### Work function and density of states near the Fermi level calculated for films with (001) faces

All values of work function and density of states near the Fermi level in this table come from PBE calculations performed with CP2K on 14 films with (001) faces.

```
crystal,crystal structure,film,work function (eV),DOS within 0.2 eV of the Fermi level (states/eV per atom)
NbPS(001),Immm,17.8 Å,5.2,0.43
Ni2Mo(001),Immm,15.2 Å,5.0,1.00
Zr3Ti2C5(001),–,"12 Å, Ti at the surface",4.9,0.19
WB(001),Cmcm,6.2 Å,4.6,0.60
FeB(001),Pnma,6.0 Å,4.5,0.59
AlNi(001),P2_13,11.6 Å,4.5,0.34
Ta2VC3(001),Immm,14.0 Å,4.1,0.59
WMo2(001),Fmmm,13.3 Å,4.0,0.77
In(001),–,"14 Å, In at the surface",3.9,0.48
NbC(001),–,"11 Å, Nb at the surface",3.8,0.37
TiSi2(001),Fddd,10.6 Å,3.7,0.59
Nb(001),–,"12 Å, Nb at the surface",3.5,1.30
W7Mo2(001),–,"14 Å, Mo at the surface",3.0,0.68
ScPb2Se3(001),–,"8 Å, Pb at the surface",2.9,0.57
```

Among these crystals, NbPS(001) has the largest work function, 5.2 eV, and ScPb2Se3(001) the smallest work function, 2.9 eV. No clear relation between the work function and the density of states near the Fermi level is apparent in this table.